We consider 10 crystals that contain nickel. Their transverse speed of sound, minimum optical phonon frequency, Young's modulus and Poisson's ratio, given in the table, are results of PET-OMat-S calculations carried out in UPET 0.3.1.

| crystal | structure | transverse speed of sound (km/s) | min. optical phonon at Γ (cm⁻¹) | Young's modulus (GPa) | Poisson's ratio |
|---|---|---|---|---|---|
| ZrNiPt2Ge4 | Pm | 1.528 | 55 | 66.3 | 0.4078 |
| Fe5Co3NiPt | Amm2 | 2.223 | 96 | 133.8 | 0.3566 |
| TiVNiGe | Pmn2_1 | 2.608 | 66 | 126.5 | 0.3557 |
| Ni3Pd2RuSi3 | Amm2 | 2.903 | 95 | 190.3 | 0.3391 |
| Mn2NiPd | P4/mmm | 2.394 | 124 | 128.2 | 0.3376 |
| CoNi2Si2Ge | Pm | 2.951 | 118 | 163.3 | 0.3373 |
| AlCo2Ni | C2/m | 2.941 | 96 | 170.7 | 0.3298 |
| Al2NiCu | P2/m | 3.008 | 120 | 135.4 | 0.3281 |
| Mn2NiPt | Pmmm | 2.255 | 129 | 148.7 | 0.3212 |
| Co2NiPt | C2/m | 2.748 | 115 | 244.4 | 0.2825 |

Among these crystals, Mn2NiPt has the highest minimum optical phonon frequency and ZrNiPt2Ge4 the lowest. A general tendency may be observed here: the higher the Poisson's ratio, the lower, as a rule, the minimum optical phonon frequency. Consider, as a counterexample, Mn2NiPd and Co2NiPt. The Poisson's ratio is 0.3376 for Mn2NiPd and 0.2825 for Co2NiPt, whereas the minimum optical phonon frequency is 124 cm⁻¹ and 115 cm⁻¹, so the minimum optical phonon frequency of Mn2NiPd is higher despite its higher Poisson's ratio. The 3 crystals that contain germanium have a mean minimum optical phonon frequency of 80 cm⁻¹, the others one of 111 cm⁻¹.